## A table of elastic constant C12, minimum optical phonon frequency and volume per atom for crystals that contain zirconium

The table lists the elastic constant C12, minimum optical phonon frequency and volume per atom of 10 crystals that contain zirconium, calculated with PET-OMat-S in UPET 0.3.1.

| crystal | C12 (GPa) | min. optical phonon at Γ (cm⁻¹) | volume per atom (Å³) |
|---|---|---|---|
| Zr2HfNbO8 (P-4m2) | 207.1 | 15 | 11.3 |
| MgZrCu2O4 (P-6m2) | 130.3 | 13 | 12.5 |
| ZrVSiC (R3m) | 102.6 | 160 | 13.9 |
| ZrMnC (I-4m2) | 81.4 | 150 | 13.9 |
| CaZrPd6B (P4mm) | 99.4 | 68 | 16.1 |
| ZrTaW2Mo4 (R-3m) | 169.0 | 121 | 16.7 |
| Zr2FeRuSe2 (R3m) | 70.6 | 117 | 17.8 |
| Zr2FeAu3 (R-3m) | 122.0 | -51 | 18.1 |
| ZrCd2 (cubic Laves) | 58.4 | 23 | 21.7 |
| ZrPdTe4 (P-3m1) | 28.2 | 19 | 28.5 |

As a tendency, the volume per atom decreases as the elastic constant C12 increases, so crystals with a higher elastic constant C12 mostly show a smaller volume per atom. The tendency does not hold for Zr2FeAu3 and ZrMnC. Although the elastic constant C12 of Zr2FeAu3 is higher (122.0 GPa against 81.4 GPa), its volume per atom is larger (18.1 Å³ against 13.9 Å³).

ZrTaW2Mo4 and ZrVSiC form another exception: ZrTaW2Mo4 has the higher elastic constant C12 (169.0 GPa against 102.6 GPa), but its volume per atom of 16.7 Å³ is larger than the 13.9 Å³ of ZrVSiC. The volume per atom of ZrPdTe4, 28.5 Å³, is the largest value in the table, and that of Zr2HfNbO8, 11.3 Å³, is the smallest. The table reports imaginary phonon frequencies with a minus sign. A structure with such a frequency is not stable in this form.